I ran HSE06 calculations in VASP 6.6.1 for 6 crystals of space group R-3m, and the table gives their band gaps. I took the structures from an earlier relaxation with PBE+D3(BJ). The mean atomic mass column is derived from the formulas, not from the calculations.

| crystal | mean atomic mass (u) | band gap (eV) |
|---|---|---|
| ZnCl2 | 45.43 | 5.75 |
| GaS | 50.89 | 2.35 |
| ZrIN | 77.38 | 1.50 |
| Sc2Te3 | 94.54 | 0.82 |
| Bi2Se3 | 130.97 | 0.57 |
| BiSbTe3 | 142.71 | 0.35 |

Here the ranking by mean atomic mass and the ranking by band gap are exact opposites.